### Electron affinity, mean nearest-neighbour distance, minimum direct gap and ionisation energy calculated for single layers

For this part of the report, 9 single layers were calculated with r2SCAN+D4 in VASP, and their electron affinity, mean nearest-neighbour distance, minimum direct gap and ionisation energy are given in the table.

<table>
<tr><th>crystal</th><th>electron affinity (eV)</th><th>mean nearest-neighbour distance (Å)</th><th>minimum direct gap (eV)</th><th>ionisation energy (eV)</th></tr>
<tr><td>Cs2O</td><td>0.77</td><td>2.8551</td><td>1.35</td><td>1.69</td></tr>
<tr><td>BeCl2</td><td>1.43</td><td>2.2553</td><td>7.00</td><td>8.01</td></tr>
<tr><td>GaP</td><td>3.54</td><td>2.2382</td><td>2.67</td><td>5.53</td></tr>
<tr><td>CdCl2</td><td>3.69</td><td>2.6457</td><td>4.67</td><td>8.36</td></tr>
<tr><td>InTe</td><td>3.73</td><td>2.8168</td><td>2.00</td><td>5.67</td></tr>
<tr><td>Sb2Te3</td><td>4.18</td><td>3.0286</td><td>1.07</td><td>5.09</td></tr>
<tr><td>InS</td><td>4.33</td><td>2.5222</td><td>2.38</td><td>6.63</td></tr>
<tr><td>Sb2Se3</td><td>4.80</td><td>2.8276</td><td>1.04</td><td>5.58</td></tr>
<tr><td>Sb2S3</td><td>5.03</td><td>2.7022</td><td>1.17</td><td>5.95</td></tr>
</table>

Sb2Te3 came out with the largest mean nearest-neighbour distance, 3.0286 Å, and GaP with the smallest mean nearest-neighbour distance, 2.2382 Å. When the crystals were compared, those with a larger mean nearest-neighbour distance mostly had a smaller minimum direct gap. An exception to this was Cs2O: its mean nearest-neighbour distance (2.8551 Å) was larger than that of Sb2Se3 (2.8276 Å), but its minimum direct gap (1.35 eV) was larger than that of Sb2Se3 (1.04 eV). BeCl2 (2.2553 Å) and GaP (2.2382 Å) were nearly matched in mean nearest-neighbour distance, but not in minimum direct gap, where BeCl2 had 7.00 eV and GaP had 2.67 eV.